### Data on crystals of space group I4/mmm that contain iodine: volume per atom, density, band gap and formation energy

The table below lists the volume per atom, density, band gap and formation energy of 12 crystals of space group I4/mmm that contain iodine, calculated with r2SCAN in VASP 6.6.1.

| crystal | volume per atom (Å³) | density (g/cm³) | band gap (eV) | formation energy (eV/atom) |
|---|---|---|---|---|
| Cs2Cd2I5Br | 41.33 | 4.8 | 0.229 | −1.314 |
| Pb4CI4 | 32.02 | 7.8 | 0.000 | −0.018 |
| Cs2AgBiI4Br2 | 41.94 | 4.9 | 1.224 | −1.235 |
| Zn4CI4 | 22.99 | 6.3 | 0.000 | 0.320 |
| Cs2Pb2I5Br | 49.35 | 4.7 | 1.733 | −1.358 |
| MgHf4ZnI2N6 | 14.88 | 9.1 | 0.000 | −1.344 |
| Cs2PdI6 | 42.64 | 4.9 | 0.707 | −1.086 |
| Cd4CI4 | 26.37 | 6.8 | 0.000 | 0.072 |
| Cs2Pb2IBr5 | 43.30 | 4.6 | 1.907 | −1.546 |
| Cs2AgBiI2Br4 | 39.24 | 4.9 | 1.324 | −1.323 |
| Ag5I4F | 27.78 | 6.4 | 0.705 | −0.464 |
| Cs2TeI4Cl2 | 42.75 | 4.2 | 1.716 | −1.231 |

For volume per atom, the extremes are Cs2Pb2I5Br with 49.35 Å³ and MgHf4ZnI2N6 with 14.88 Å³. On the whole, the volume per atom follows the band gap, with a larger band gap usually accompanied by a larger volume per atom.

One case against the tendency: Cs2AgBiI2Br4, with a larger band gap than Cs2PdI6 (1.324 eV against 0.707 eV), has a volume per atom of 39.24 Å³, which is smaller than the 42.64 Å³ of Cs2PdI6. Averaged over the 7 crystals that contain caesium, the volume per atom is 42.94 Å³, compared with 24.81 Å³ for the rest. For Cs2PdI6 and Ag5I4F, the band gap is nearly identical (0.707 eV, 0.705 eV), while the volume per atom is 42.64 Å³ and 27.78 Å³ respectively.

A calculated result does not mean that a crystal can be made. Some entries here exist only on paper.